## A table of calculated gap between filled and empty levels and maximum atomic spin moment for point defects in crystals that contain aluminium

For 13 point defects in crystals that contain aluminium, the gap between filled and empty levels and maximum atomic spin moment were computed at the HSE06@PBE level with GPAW. The values are given in the table. The geometries were taken from an earlier relaxation with PBE.

| crystal | crystal structure | defect | gap between filled and empty levels (eV) | max. spin moment of an atom (μB) |
|---|---|---|---|---|
| Al3Ga2InN6 | Cm | Al vacancy (site 1 of 3), cell of 35 atoms | 0.453 | 0.228 |
| Al5GaN6 | R3 | N vacancy (site 4 of 4), cell of 47 atoms | 0.826 | 0.149 |
| AlInO3 | Imma | 8.33% N | 2.497 | 0.281 |
| AlGa2N3 | P3m1 | Al vacancy (site 1 of 2), cell of 35 atoms | 0.578 | 0.249 |
| AlBi3O6 | R3 | Ge-doped, cell of 30 atoms | 1.207 | 0.188 |
| Al2SiO5 | P-1 | Si vacancy (site 2 of 2), cell of 31 atoms | 1.592 | 0.527 |
| AlGaInN3 | Cm | In vacancy (site 1 of 2), cell of 23 atoms | 1.289 | 0.274 |
| GaAl3N4 | Pm | C-doped, cell of 32 atoms | 1.218 | 0.179 |
| GaAlN2 | P3m1 | Al vacancy, cell of 35 atoms | 0.579 | 0.235 |
| AlGaO3 | Cm | 5.56% N | 3.158 | 0.296 |
| Al2O3 | R-3 | 6.25% Ge | 1.222 | 0.285 |
| Al2GaInO6 | R3 | 16.7% N | 1.989 | 0.272 |
| YAl3N4 | P3m1 | C-doped, cell of 32 atoms | 1.194 | 0.174 |

The largest gap between filled and empty levels in the table was found for AlGaO3 with 5.56% N, at 3.158 eV, and the smallest for the Al vacancy in Al3Ga2InN6, at 0.453 eV. The data showed a general tendency for the maximum atomic spin moment to be larger where the gap between filled and empty levels was larger. One deviation concerned C-doped GaAl3N4 and the Al vacancy in AlGa2N3. Although C-doped GaAl3N4 had the larger gap between filled and empty levels, with 1.218 eV against 0.578 eV, its maximum atomic spin moment (0.179 μB) was smaller than that of the Al vacancy in AlGa2N3 (0.249 μB). The N vacancy in Al5GaN6 and the Al vacancy in Al3Ga2InN6 formed a further exception: the gap between filled and empty levels of the N vacancy in Al5GaN6 was larger (0.826 eV against 0.453 eV), whereas its maximum atomic spin moment was smaller (0.149 μB against 0.228 μB).